Values of maximum zone-centre phonon frequency without LO shift, Poisson's ratio and Debye temperature are given for 10 crystals of two elements. All were obtained from PET-OMAD-S calculations performed with UPET 0.3.1.

```
crystal             max. phonon at Γ, no LO shift (cm⁻¹)  Poisson's ratio  elastic Debye temperature (K)
In4Cu (Ccce)                                      168.77            0.440                          110.3
KNa2 (P6_3/mmc)                                   138.27            0.378                          118.9
Ta2Mo (Fmmm)                                      194.28            0.395                          226.1
InP (rock salt)                                   171.88            0.296                          307.1
Ni3Pb (Cu3Au type)                                226.66            0.333                          317.4
Al5Cu6 (C2/c)                                     350.92            0.369                          329.3
ZnS (zinc blende)                                 277.99            0.308                          349.3
NiS (rock salt)                                   235.41            0.373                          389.7
Ga2Ru (Fddd)                                      280.41            0.283                          408.1
ZnNi (P4/mmm)                                     264.04            0.299                          424.9
```

ZnNi has the highest Debye temperature in the table, 424.9 K. The lowest value, 110.3 K, belongs to In4Cu. Where the Debye temperature is higher, the maximum zone-centre phonon frequency without LO shift is mostly higher too. ZnNi departs from this tendency: its Debye temperature is higher than that of Al5Cu6 (424.9 K against 329.3 K), yet its maximum zone-centre phonon frequency without LO shift is lower (264.04 cm⁻¹ against 350.92 cm⁻¹). Among the crystals, the 3 that contain nickel average 377.3 K in Debye temperature, against 264.2 K for the remainder.